### Table of formation energy and lattice parameter a for crystals of space group I4/mmm

All values of formation energy and lattice parameter a in this table come from LDA calculations performed with ABINIT on 16 crystals of space group I4/mmm.

```
crystal,formation energy (eV/atom),a (Å)
BePd2,-0.52,2.7167
Al4Cu,-0.08,2.7921
HfTi2C3,-0.94,3.1021
HfTa2C3,-0.85,3.1499
Zr2HfC3,-0.98,3.2645
AlAu2,-0.38,3.2985
HfPd2,-0.86,3.3422
ZrPd2,-0.78,3.3886
LiCl,-1.97,3.4077
Ni2Si,-0.46,3.5813
InAu2,-0.16,3.6016
CaMo2As2,-0.44,3.7700
CaFe2As2,-0.67,3.8885
Pt2Si,-0.75,3.9033
CaNi2As2,-0.75,3.9811
CaPd2As2,-0.78,4.2325
```

At the upper end of the range of formation energy lies Al4Cu with −0.08 eV/atom, and at the lower end LiCl with −1.97 eV/atom. Within this set, the lattice parameter a does not follow the formation energy in any obvious way.